**Crystals of the Cu3Au type, calculated elastic constant C11 and formation energy**

Calculated values (PBEsol, CP2K 2026.2) of the elastic constant C11 and formation energy for 13 crystals of the Cu3Au type follow.

```
crystal,C11 (GPa),formation energy (eV/atom)
TiPt3,398.18,-0.90
TiPd3,312.28,-0.68
AlPd3,238.70,-0.64
TaPt3,417.30,-0.59
NbPt3,398.66,-0.56
TiNi3,328.80,-0.49
AlNi3,269.03,-0.45
TiAl3,191.94,-0.38
CaIn3,67.23,-0.36
InCd3,80.21,0.03
NbCd3,157.56,0.12
TaCd3,165.13,0.28
Cd3Mo,158.74,0.36
```

Of all entries, TaPt3 has the highest elastic constant C11, at 417.30 GPa, and CaIn3 the lowest, at 67.23 GPa. Formation energy and elastic constant C11 tend to move in opposite directions in this table. The tendency fails for NbPt3 and TiPd3. Although NbPt3 has the higher formation energy (−0.56 eV/atom against −0.68 eV/atom), its elastic constant C11 is higher (398.66 GPa against 312.28 GPa). Going down the group gives no monotonic change in elastic constant C11: TiNi3 328.80 GPa, TiPd3 312.28 GPa, TiPt3 398.18 GPa. The mean elastic constant C11 is 404.71 GPa among the 3 crystals that contain platinum and 196.96 GPa among the rest.